## Data set on crystals of space group P4mm, with shear modulus, minimum optical phonon frequency, volume per atom and longitudinal speed of sound

This entry records shear modulus, minimum optical phonon frequency, volume per atom and longitudinal speed of sound of 13 crystals of space group P4mm. The values were calculated with PET-OMAD-S, using UPET.

```
crystal     shear modulus (GPa)  min. optical phonon at Γ (cm⁻¹)  volume per atom (Å³)  longitudinal speed of sound (km/s)
Y2ScInN4                 108.71                             84.0                13.151                                7.11
InAuSn2                    6.01                             29.9                23.265                                2.65
InCuSn                     4.78                             12.4                20.387                                2.80
Cu2Ag2TeSe                 6.81                             31.1                18.135                                3.15
CrReO6                    72.58                            -69.0                12.653                                6.23
TiAlAg2                   43.31                             93.3                16.109                                4.76
WMoSi2Ge2                147.33                            130.8                14.083                                6.41
YMg2PC                    50.61                            140.0                17.784                                6.59
TiCuRuW                   75.47                            159.7                14.071                                5.16
Ta2CuRu                   73.90                            128.1                15.066                                4.67
Ti3Ta2Al11                74.19                             74.2                15.597                                6.30
Al3NiPtRh                 56.50                             79.2                13.062                                5.22
ReMoO6                   109.99                             48.7                13.392                                7.94
```

Where the shear modulus was higher, the volume per atom was mostly smaller. Against this tendency, WMoSi2Ge2 had a higher shear modulus than CrReO6 (147.33 GPa and 72.58 GPa) but a larger volume per atom (14.083 Å³ and 12.653 Å³). In the table of phonon frequencies, a negative entry marked an imaginary frequency, which showed that the structure was not stable in this form.